This table gives calculated effective electron mass, effective hole mass and band gap for 6 crystals that contain sulfur. The calculations used revTPSS and were run in VASP 6.6.1. Relaxation of the structures was done separately, with HSE06. Mean atomic masses were taken from the formulas rather than calculated.

```
crystal,structure,mean atomic mass (u),electron mass (mₑ),hole mass (mₑ),band gap (eV)
YCuS2,R-3m,54.1,0.65,0.633,1.88
GaCuS2,R-3m,49.3,0.31,0.642,0.66
AlCuS2,R-3m,38.7,0.39,0.748,1.57
ScCuS2,R-3m,43.2,0.68,0.499,1.27
MgGeS3,R-3,38.6,0.51,0.663,1.11
Cd4TeSeS2,I-4,90.0,0.09,0.248,0.89
```

As a rule, a larger effective hole mass comes with a lower mean atomic mass here, with some exceptions. YCuS2 and ScCuS2 go against this. YCuS2 has the larger effective hole mass (0.633 mₑ against 0.499 mₑ), yet its mean atomic mass is higher (54.1 u against 43.2 u). The effective hole mass is largest for AlCuS2 (0.748 mₑ) and smallest for Cd4TeSeS2 (0.248 mₑ).